## Table of lattice parameter a and Fermi velocity for crystals with the Heusler structure

PBE calculations in the unnamed plane-wave code gave the lattice parameter a and Fermi velocity listed here for 7 crystals with the Heusler structure. Mean atomic masses come from the formulas, not from the calculations.

| crystal | a (Å) | mean atomic mass (u) | mean Fermi velocity (×10⁵ m/s) |
|---|---|---|---|
| TiAl2Co | 6.0633 | 40.19 | 1.967 |
| Co2RuSi | 5.7720 | 61.76 | 2.647 |
| TiMn2Mo | 5.9497 | 63.42 | 3.465 |
| ZnNi2Ge | 5.8151 | 63.85 | 5.827 |
| TiCo2Sn | 6.0907 | 71.11 | 3.530 |
| MnNi2Sn | 6.0585 | 72.76 | 4.511 |
| Ti2MnOs | 6.0911 | 85.23 | 4.279 |

ZnNi2Ge has the highest Fermi velocity in the table, 5.827 ×10⁵ m/s, and TiAl2Co the lowest Fermi velocity, 1.967 ×10⁵ m/s. On the whole, the mean atomic mass is higher where the Fermi velocity is higher. Not all crystals follow this. ZnNi2Ge has a higher Fermi velocity than Ti2MnOs (5.827 ×10⁵ m/s against 4.279 ×10⁵ m/s) but a lower mean atomic mass (63.85 u against 85.23 u).